This report covers 8 films that contain iodine. For each of them I calculated the electron affinity, band gap and ionisation energy with HSEsol in VASP, and the table gives the values. Before these calculations, the structures had been relaxed with PBE.

```
crystal       crystal structure                     film  electron affinity (eV)  band gap (eV)  ionisation energy (eV)
Y3C2I(11-20)              P-3m1                    5.6 Å                   2.940          0.280                   3.221
CsKI2(110)                    –   11 Å, K at the surface                   1.944          4.230                   6.173
CsI(110)                      –  11 Å, Cs at the surface                   1.536          4.384                   5.920
CsTlI2(110)                   –  11 Å, Tl at the surface                   2.874          3.570                   6.444
KI(110)               CsCl type                   12.3 Å                   1.823          3.943                   5.766
CsRbI2(110)                   –  11 Å, Rb at the surface                   1.783          4.274                   6.057
CsPbI3(010)                Pnma                    4.9 Å                   2.856          3.808                   6.664
BiSeI(010)                 Pnma                    8.4 Å                   3.784          2.595                   6.380
```

Broadly, a crystal with a larger band gap has a smaller electron affinity in these results. The trend does not hold for CsKI2(110) and KI(110). Although the band gap of CsKI2(110) is larger (4.230 eV compared with 3.943 eV), its electron affinity of 1.944 eV is larger than the 1.823 eV of KI(110). The 5 crystals that contain caesium have a mean band gap of 4.053 eV, while the others average 2.273 eV. I find the largest band gap for CsI(110), at 4.384 eV, and the smallest band gap for Y3C2I(11-20), at 0.280 eV.